We calculated the density, band gap and volume per atom for 9 crystals that contain hafnium and collected the results in the table below. The method was rSCAN, and the program was GPAW. The mean atomic mass depended only on the formula, so it was not part of the calculated results.

| crystal | structure | density (g/cm³) | mean atomic mass (u) | band gap (eV) | volume per atom (Å³) |
|---|---|---|---|---|---|
| HfRhP | half-Heusler | 9.91 | 104 | 1.211 | 17.5 |
| Hf2TaC3 | I4/mmm | 13.28 | 96 | 0.000 | 12.0 |
| HfNiGe | half-Heusler | 10.47 | 103 | 0.713 | 16.4 |
| HfC | rock salt | 12.66 | 95 | 0.000 | 12.5 |
| LuHf | WC type | 11.75 | 177 | 0.000 | 25.0 |
| HfRhSb | half-Heusler | 10.88 | 134 | 1.227 | 20.5 |
| HfO2 | fluorite | 10.85 | 70 | 4.318 | 10.7 |
| Ba4Zr2HfTiO12 | I4mm | 6.71 | 58 | 3.093 | 14.2 |
| Ba2ZrHfO6 | P4/mmm | 7.24 | 64 | 3.884 | 14.7 |

The band gap and the density tended to move in opposite directions. Crystals whose band gap was larger mostly had a density that was lower. The trend did not hold for every pair. HfRhSb had the larger band gap (1.227 eV against 0.713 eV), yet its density (10.88 g/cm³) was higher than that of HfNiGe (10.47 g/cm³). The mean density was 8.27 g/cm³ for the 3 crystals that contain oxygen and 11.49 g/cm³ for all the others. Looking down the density column, we found the largest value for Hf2TaC3 (13.28 g/cm³) and the smallest for Ba4Zr2HfTiO12 (6.71 g/cm³).